**Maximum atomic spin moment and maximum gap near the Fermi level across point defects in crystals that contain tellurium, as calculated**

VASP 6.6.1 calculations at the HSEsol level supplied the maximum atomic spin moment and maximum gap near the Fermi level of the 8 point defects in crystals that contain tellurium collected here. Before these calculations, the crystal structures were relaxed with PBEsol.

```
crystal,crystal structure,defect,max. spin moment of an atom (μB),max. gap near the Fermi level (eV)
ZnCdTe2,P3m1,"Bi-doped, cell of 36 atoms",0.041,1.435
CdTe,wurtzite,"Cd vacancy, cell of 35 atoms",0.162,1.243
Sb4Te2SeS3,–,"Sn-doped, sheet, cell of 40 atoms",0.176,0.417
Sb2Te2Se,–,"Sb vacancy, sheet, cell of 34 atoms",0.205,0.858
CrGeTe3,–,"16.7% Al, sheet",3.364,1.132
BiSbTe3,–,"Mn-doped, sheet, cell of 20 atoms",4.197,0.887
Na6MnTe4,P6_3mc,12.5% Sb,4.380,1.277
MnTe,Cmc2_1,"N interstitial, cell of 33 atoms",4.416,1.081
```

Set against each other, the maximum atomic spin moments and maximum gaps near the Fermi level of these crystals scatter without a clear pattern. Across the table, maximum gaps near the Fermi level run from 0.417 eV for Sn-doped Sb4Te2SeS3 to 1.435 eV for Bi-doped ZnCdTe2.